For 9 crystals of space group R3m, the bulk modulus, formation energy and maximum zone-centre phonon frequency without LO shift were calculated with MACE-MPA-0+D3(BJ) in MACE, and the results are collected in the following table.

| crystal | bulk modulus (GPa) | formation energy (eV/atom) | max. phonon at Γ, no LO shift (cm⁻¹) |
|---|---|---|---|
| ScInCdO4 | 134.1 | -2.27 | 556.75 |
| In4TeSe2S | 22.8 | -0.45 | 250.65 |
| ScZnAlO4 | 156.4 | -2.67 | 751.17 |
| Al2Ga3As4P | 82.5 | -0.38 | 358.82 |
| Sn4SeS7 | 51.8 | -0.54 | 325.69 |
| Sc2TeSe2 | 29.9 | -1.52 | 265.38 |
| ZnGeN2 | 153.0 | -0.16 | 729.16 |
| In5As3P2 | 63.5 | -0.18 | 328.33 |
| Ga5SbAs2P2 | 72.3 | -0.28 | 367.65 |

Among the crystals listed, ZnGeN2 has the highest formation energy, at -0.16 eV/atom, whereas the lowest formation energy, -2.67 eV/atom, belongs to ScZnAlO4. When the entries are compared, no systematic connection is found between the bulk modulus and the formation energy. Of the crystals listed, 3 contain scandium. Their mean formation energy is -2.15 eV/atom, against -0.33 eV/atom for the others.